# Point defects in crystals that contain nitrogen: computed maximum shift of a host atom, defect formation energy and outward shift of the neighbours

The table below covers 11 point defects in crystals that contain nitrogen. Its columns give the maximum shift of a host atom, defect formation energy and outward shift of the neighbours. None of these values was measured. They come from PET-OMAD-S calculations in UPET 0.3.1.

| crystal | crystal structure | defect | max. shift of a host atom (Å) | defect formation energy (eV) | mean outward shift of neighbours (Å) |
|---|---|---|---|---|---|
| Zr3CN2 | I4/mmm | N-on-C antisite, cell of 30 atoms | 0.016 | -1.91 | 0.01 |
| ZrHfN2 | I4_1/amd | Zr-on-Hf antisite, cell of 32 atoms | 0.038 | -0.09 | 0.03 |
| ZrHf3Ti2N6 | P2/m | Zr-on-Hf antisite (site 1 of 2), cell of 24 atoms | 0.041 | -0.07 | 0.04 |
| Ti2AlN | Cmcm | Al vacancy, −0.5% biaxial strain in the (10-10) plane, cell of 31 atoms | 0.048 | 2.77 | -0.01 |
| Sc3AlN4 | Pmmm | Sc-on-Al antisite, +0.75% biaxial strain in the (100) plane, cell of 32 atoms | 0.072 | -2.01 | 0.06 |
| Ti2CN | R-3m | C vacancy, cell of 31 atoms | 0.087 | 1.20 | 0.07 |
| TaNbIn2N4 | P-6m2 | In vacancy, cell of 31 atoms | 0.107 | -1.11 | 0.11 |
| Zr2Hf2CN3 | R-3m | Hf vacancy, cell of 31 atoms | 0.108 | 3.09 | 0.10 |
| TiMoN2 | P-3m1 | Ti vacancy, cell of 35 atoms | 0.112 | 3.44 | 0.07 |
| TiN | I4/mmm | N vacancy, +3% biaxial strain in the (001) plane, cell of 31 atoms | 0.120 | -1.06 | 0.09 |
| Al3Ga3PN5 | P3m1 | P-on-N antisite (site 1 of 5), cell of 36 atoms | 0.608 | 2.63 | 0.32 |

The outward shift of the neighbours spans a range from -0.01 Å for the Al vacancy in Ti2AlN to 0.32 Å for the P-on-N antisite in Al3Ga3PN5. Compare the maximum shift of a host atom with the outward shift of the neighbours. On the whole, a larger maximum shift of a host atom comes with a larger outward shift of the neighbours. Take the Al vacancy in Ti2AlN and the Zr-on-Hf antisite in ZrHfN2. The maximum shift of a host atom of the Al vacancy in Ti2AlN is larger, 0.048 Å against 0.038 Å. But its outward shift of the neighbours is smaller, -0.01 Å against 0.03 Å. Compare the Ti vacancy in TiMoN2 with the In vacancy in TaNbIn2N4 as well. For the Ti vacancy in TiMoN2, the maximum shift of a host atom is larger: 0.112 Å against 0.107 Å. The outward shift of the neighbours of the Ti vacancy in TiMoN2 is smaller all the same, with 0.07 Å against 0.11 Å.

The defects are neutral. Their energies are for atoms exchanged with the pure elements.